### Point defects in crystals that contain oxygen and their computed maximum atomic spin moment and maximum gap near the Fermi level

This table covers 10 point defects in crystals that contain oxygen. The columns give maximum atomic spin moment and maximum gap near the Fermi level, calculated with PBEsol+D3(BJ) using SIESTA. Before these calculations, the structures had been relaxed with r2SCAN.

| crystal | crystal structure | defect | max. spin moment of an atom (μB) | max. gap near the Fermi level (eV) |
|---|---|---|---|---|
| Lu4S5O | C2 | 5% As | 0.55 | 1.2 |
| SnO2 | – | 4.17% P, sheet | 0.60 | 1.7 |
| MgZn5O6 | C222 | Zn vacancy (site 3 of 3), cell of 23 atoms | 0.39 | 1.3 |
| Na2Zn2O3 | P2_1/c | Zn vacancy, cell of 27 atoms | 0.33 | 1.5 |
| BAsO4 | I-4 | As vacancy, cell of 29 atoms | 0.23 | 2.5 |
| BaO | NiAs type | Rb-doped, cell of 36 atoms | 0.06 | 2.5 |
| ZnSiO3 | R32 | Si vacancy, cell of 39 atoms | 0.41 | 3.5 |
| ZnAl2O4 | spinel | Zn vacancy, cell of 27 atoms | 0.45 | 3.9 |
| AlGa2InO6 | R3 | Cd-doped, cell of 40 atoms | 0.14 | 2.0 |
| Na2H6SeSO10 | P1 | Hg-doped, cell of 40 atoms | 0.52 | 2.2 |

No clear pattern links the maximum atomic spin moment to the maximum gap near the Fermi level in this set. The maximum gap near the Fermi level ranges from 1.2 eV for Lu4S5O with 5% As to 3.9 eV for the Zn vacancy in ZnAl2O4.